Computed maximum gap near the Fermi level and defect formation energy, point defects in crystals that contain oxygen

For 8 point defects in crystals that contain oxygen, maximum gap near the Fermi level and defect formation energy were calculated with PBE+D3(BJ), using VASP 6.6.1. The results are collected below.

```
crystal,crystal structure,defect,max. gap near the Fermi level (eV),defect formation energy (eV)
Ge2CO2,I-4m2,"Ge-on-C antisite, −0.5% biaxial strain in the (001) plane, cell of 25 atoms",0.32,3.163
ZnO,rock salt,"H interstitial, cell of 33 atoms",0.57,1.955
NaBH8O7,P-1,"H vacancy (site 2 of 8), cell of 33 atoms",3.39,2.982
CdH2O2,P-3m1,"Li interstitial, cell of 31 atoms",1.57,-0.656
Mg3H4O5,P-3m1,"H vacancy (site 1 of 2), cell of 47 atoms",3.96,2.778
Hg2GeO4,Fddd,"O interstitial, cell of 29 atoms",0.88,1.642
NiO2,P-3m1,"F interstitial, cell of 28 atoms",0.48,1.752
Bi2SO5,Aem2,"H interstitial, cell of 33 atoms",2.26,2.345
```

The table shows no clear relation between maximum gap near the Fermi level and defect formation energy. At 3.163 eV, the defect formation energy of the Ge-on-C antisite in Ge2CO2 is the highest in the table. At -0.656 eV, that of the Li interstitial in CdH2O2 is the lowest. Defect energies are given for neutral defects, with atoms exchanged with the pure elements.